# Crystals of 5 elements: formation energy and band gap

Here are 9 crystals of 5 elements. For each I give the formation energy and band gap as I calculated them at the PBE level with CP2K.

```
crystal         structure  formation energy (eV/atom)  band gap (eV)
KNa3Cu4Mo4N8        I-4m2                      0.0828           0.00
GeSnSb2Te3Se2          Cm                     −0.1596           0.00
Ti4TaNbAl9Mo         Pmmm                     −0.3433           0.00
MgSnPb3Te2Se3          Cm                     −0.5474           0.46
ScAlGaInSe6            Cm                     −0.7833           0.58
ZrTi2VC2N2           P2/m                     −1.1905           0.00
Zn2Cd2GeSn3O12         R3                     −1.3181           0.95
Cs4CaSn2PbBr12     I4/mmm                     −1.5233           1.34
Ba2SrHf4SnO12      I4/mmm                     −3.1950           3.42
```

There is a loose tendency for crystals with a larger band gap to have a lower formation energy. One case that goes against this is MgSnPb3Te2Se3 and ZrTi2VC2N2: MgSnPb3Te2Se3 has the larger band gap of the two (0.46 eV against 0.00 eV), yet its formation energy of −0.5474 eV/atom is higher than the −1.1905 eV/atom of ZrTi2VC2N2. Split by whether they contain tin, the crystals give mean band gaps of 1.23 eV (those 5) and 0.14 eV (the rest).